This step of the workflow collects the distance to the site's neighbours and substitution energy of 12 zirconium-doped crystals, each calculated with MACE-MPA-0 using MACE.

| crystal | crystal structure | defect | mean distance to neighbours (Å) | substitution energy (eV) |
|---|---|---|---|---|
| HfZn2 | cubic Laves | Zr-doped, cell of 24 atoms | 3.085 | -0.2 |
| Nb2Ni | I4/mcm | Zr-doped, cell of 24 atoms | 3.047 | -0.1 |
| ThOs2B2 | Fddd | Zr-doped, cell of 30 atoms | 2.976 | 1.3 |
| TiAu2 | I4/mmm | Zr-doped, cell of 27 atoms | 2.879 | -0.3 |
| Hf5Si3N | P6_3/mcm | Zr-doped, cell of 36 atoms | 2.763 | -0.1 |
| HfTi3Si3Ge | Pm | Zr-doped, cell of 32 atoms | 2.753 | -0.4 |
| TaCuS2 | P6_3mc | Zr-doped, cell of 32 atoms | 2.563 | -0.9 |
| Cu2ZnSnS4 | I-42m | Zr-doped, cell of 32 atoms | 2.448 | -2.7 |
| MnB2 | P6/mmm | Zr-doped, cell of 24 atoms | 2.373 | -0.5 |
| Hf4CN2 | I-4m2 | Zr-doped, cell of 35 atoms | 2.320 | 0.1 |
| Hf3Al2W3C4 | P3m1 | Zr-doped, cell of 48 atoms | 2.262 | 0.2 |
| Mg2TaN3 | C2/m | Zr-doped, cell of 36 atoms | 2.209 | 0.1 |

The distance to the site's neighbours ranges from 2.209 Å for Zr-doped Mg2TaN3 to 3.085 Å for Zr-doped HfZn2. The values in the table do not show any clear tendency linking the distance to the site's neighbours with the substitution energy. The 3 crystals that contain nitrogen have a mean distance to the site's neighbours of 2.431 Å, against 2.710 Å for the rest. The defects are neutral, and their energies are for atoms exchanged with the pure elements.